Below, 19 crystals that contain germanium are compared by their Debye temperature, formation energy, longitudinal speed of sound and mean nearest-neighbour distance. Every entry is a calculated result, obtained with PET-OMAD-S in UPET.

```
crystal            elastic Debye temperature (K)  formation energy (eV/atom)  longitudinal speed of sound (km/s)  mean nearest-neighbour distance (Å)
GeSn4PbSe6 (C2/m)                          222.4                      -0.415                                3.66                                 2.90
Li7Ge2 (Cmmm)                              424.4                      -0.338                                5.14                                 2.58
ZrSi4GeN8 (F-43m)                          773.9                      -0.960                                9.27                                 1.90
Ta2NbGe6 (C222)                            418.1                      -0.366                                5.33                                 2.65
Ge4Te2SeS (C2/m)                           270.2                      -0.155                                4.13                                 2.78
W2GeSn3 (Cm)                               357.4                       0.272                                4.80                                 2.77
Li2ZnGe (F-43m)                            368.1                      -0.349                                4.58                                 2.63
GePb3Se4 (Pm-3m)                           192.5                      -0.410                                3.25                                 3.00
Si2Ge (P3m1)                               447.6                       0.009                                6.48                                 2.37
SiGe2 (I4_1/amd)                           369.6                       0.010                                5.40                                 2.40
TiVGe2 (Pmm2)                              391.9                      -0.358                                5.65                                 2.62
Si4Ge3C (P-43m)                            447.6                       0.164                                6.44                                 2.13
Ti2Pd3WGe3 (Amm2)                          334.0                      -0.510                                5.07                                 2.52
Si3Ge3N8 (P3)                              733.4                      -0.725                                8.89                                 1.76
Ge9Pb (Cm)                                 262.3                       0.076                                4.08                                 2.48
SrAlGeH (P3m1)                             371.4                      -0.545                                4.91                                 2.12
Ge4TeS3 (R-3m)                             316.0                      -0.209                                4.66                                 2.72
Ge11Sn3 (R3m)                              263.0                       0.042                                4.18                                 2.50
Na6ZnGe2 (C2/m)                            212.0                      -0.094                                3.46                                 2.82
```

The formation energy ranges from -0.960 eV/atom for ZrSi4GeN8 to 0.272 eV/atom for W2GeSn3. In this table, the Debye temperature and the formation energy show no clear relation. With Debye temperatures of 369.6 K and 371.4 K, SiGe2 and SrAlGeH are close in Debye temperature. In formation energy they are far apart, at 0.010 eV/atom and -0.545 eV/atom.